The table below lists minimum direct gaps for 13 crystals of space group I4/mmm, calculated with WC in GPAW. Structural relaxation was done separately, with PBEsol, before these runs. The mean atomic mass needs no calculation. It is fixed by the formula.

```
crystal,minimum direct gap (eV),mean atomic mass (u)
Ba2ZrO4,3.18,61.41
Sr2HfO4,3.72,59.68
Ba2PbO4,1.79,77.98
Sr2ZrO4,3.27,47.21
Y2SeO2,2.48,57.76
K2PbF4,3.42,51.63
Bi2SO2,1.56,96.40
Ba2HfO4,3.55,73.88
Sr2SnO4,3.20,51.14
Ta2O5,1.60,63.13
Bi2SeO2,1.44,105.79
Nb2O5,1.00,37.97
Sr4As2O,1.18,73.76
```

Of all entries, Sr2HfO4 shows the largest minimum direct gap and Nb2O5 the smallest: 3.72 eV against 1.00 eV. Across these crystals, mean atomic mass and minimum direct gap vary without a clear connection. Ba2HfO4 (mean atomic mass 73.88 u, minimum direct gap 3.55 eV) and Sr4As2O (mean atomic mass 73.76 u, minimum direct gap 1.18 eV) match closely in mean atomic mass but not in minimum direct gap.